**Calculated density, elastic constant C44 and bulk modulus of crystals of three elements**

Below are 18 crystals of three elements with their density, elastic constant C44 and bulk modulus, all computed with PBEsol using VASP.

<table>
<tr><th>crystal</th><th>structure</th><th>density (g/cm³)</th><th>C44 (GPa)</th><th>bulk modulus (GPa)</th></tr>
<tr><td>ZrV3C4</td><td>Pm-3m</td><td>6.187</td><td>171.94</td><td>285</td></tr>
<tr><td>ScTi3N4</td><td>Pm-3m</td><td>5.226</td><td>168.57</td><td>275</td></tr>
<tr><td>MnGaNi2</td><td>Heusler</td><td>8.623</td><td>124.67</td><td>181</td></tr>
<tr><td>CoAsS</td><td>P2_13</td><td>6.631</td><td>99.64</td><td>159</td></tr>
<tr><td>Ni2SeS</td><td>R-3m</td><td>6.981</td><td>79.41</td><td>145</td></tr>
<tr><td>TiGeO3</td><td>cubic perovskite</td><td>4.942</td><td>76.59</td><td>197</td></tr>
<tr><td>LuSc3N4</td><td>P-43m</td><td>5.144</td><td>66.42</td><td>144</td></tr>
<tr><td>MgSc3C</td><td>Pm-3m</td><td>2.972</td><td>62.99</td><td>89</td></tr>
<tr><td>BaBe2P2</td><td>I4/mmm</td><td>4.143</td><td>50.05</td><td>72</td></tr>
<tr><td>YVO3</td><td>cubic perovskite</td><td>5.821</td><td>46.70</td><td>221</td></tr>
<tr><td>TaNbP2</td><td>P4/mmm</td><td>8.825</td><td>44.83</td><td>192</td></tr>
<tr><td>PtBiSe</td><td>P2_13</td><td>11.974</td><td>31.81</td><td>108</td></tr>
<tr><td>ZnPbS2</td><td>R-3m</td><td>6.870</td><td>31.43</td><td>76</td></tr>
<tr><td>Cd4HgSe5</td><td>I-4m2</td><td>6.110</td><td>22.20</td><td>52</td></tr>
<tr><td>Ga2TeS2</td><td>I4_1md</td><td>4.378</td><td>21.44</td><td>28</td></tr>
<tr><td>InAgSe2</td><td>I-42d</td><td>5.786</td><td>19.85</td><td>54</td></tr>
<tr><td>LiCdN</td><td>half-Heusler</td><td>5.914</td><td>14.60</td><td>98</td></tr>
<tr><td>Ag3IO</td><td>Pm-3m</td><td>8.261</td><td>1.30</td><td>79</td></tr>
</table>

Crystals with a higher elastic constant C44 tend to have a higher bulk modulus. An exception: Ni2SeS has a higher elastic constant C44 than YVO3 (79.41 GPa against 46.70 GPa), yet its bulk modulus is lower (145 GPa against 221 GPa). No crystal in the table exceeds ZrV3C4 in elastic constant C44 (171.94 GPa), and none falls below Ag3IO (1.30 GPa).